The table lists the maximum atomic spin moment and density of states near the Fermi level of 12 point defects in crystals that contain cobalt, calculated with PBEsol in Quantum ESPRESSO 7.5. Before these calculations, all structures had been relaxed with PBE.

```
crystal      crystal structure                               defect  max. spin moment of an atom (μB)  DOS within 0.4 eV of the Fermi level (states/eV per atom)
MnFe2Co2Ni7               Pmmm                             14.3% Cu                              3.17                                                        0.8
AlFeCo2                 P4/mmm                               25% Ge                              2.87                                                        0.5
Fe2CoNi                 P4/mmm                               25% Cu                              2.77                                                        1.1
Al4Co                     R-3m                               25% Mn                              2.69                                                        0.5
FeCo2Ni                 P4/mmm                               25% Zn                              2.67                                                        0.9
Co2Ni9Pt                P4/mmm                             11.1% Cu                              1.88                                                        1.4
Co2NiIr                   P3m1                               25% Li                              1.82                                                        1.1
Al6Co3AgRu2              P-3m1                             16.7% Cd                              0.63                                                        0.6
CoSe2                     Pa-3                             12.5% Cl                              0.52                                                        0.7
TaCo6W                   P-6m2                             16.7% Ni                              0.34                                                        0.9
Al2CoCu                 P4/mmm                               25% Ru                              0.08                                                        0.4
NbCo2              cubic Laves  Nb-on-Co antisite, cell of 24 atoms                              0.00                                                        1.4
```

The maximum atomic spin moment and the density of states near the Fermi level show no clear relation in this table. Of all entries, MnFe2Co2Ni7 with 14.3% Cu reaches the largest maximum atomic spin moment with 3.17 μB, while the Nb-on-Co antisite in NbCo2 stays at 0.00 μB, the smallest value listed.